## Maximum atomic spin moment and density of states near the Fermi level of crystals of space group R3m

For 9 crystals of space group R3m, the maximum atomic spin moment and density of states near the Fermi level were computed at the LDA level in FLEUR and are listed here. All calculations started from structures that had been relaxed with PBEsol.

```
crystal,max. spin moment of an atom (μB),DOS within 0.2 eV of the Fermi level (states/eV per atom)
CdCoTe2,1.049,0.91
CdCoSe2,1.373,0.79
HfCrCN,1.748,0.75
TiCrCN,0.528,0.74
CdCoS2,1.217,0.70
MnHgSeS,2.350,0.53
Mn2NiCuSb2,3.653,0.47
Mn2NiAuSb2,3.778,0.38
CrAgTe2,2.827,0.21
```

CdCoTe2 came out with the highest density of states near the Fermi level, 0.91 states/eV per atom, while CrAgTe2 had the lowest density of states near the Fermi level, 0.21 states/eV per atom. The density of states near the Fermi level and the maximum atomic spin moment mostly moved in opposite directions: where the density of states near the Fermi level was higher, the maximum atomic spin moment was usually smaller. An exception to this was found in CdCoSe2 compared with TiCrCN: 0.79 states/eV per atom against 0.74 states/eV per atom for the density of states near the Fermi level, which is higher for CdCoSe2, but 1.373 μB against 0.528 μB for the maximum atomic spin moment, which is larger for CdCoSe2. In the series CdCoS2 0.70 states/eV per atom, CdCoSe2 0.79 states/eV per atom, CdCoTe2 0.91 states/eV per atom, where one element moved down its group, the density of states near the Fermi level increased at every step. The 3 crystals that contain cadmium had a mean density of states near the Fermi level of 0.80 states/eV per atom, the others one of 0.51 states/eV per atom.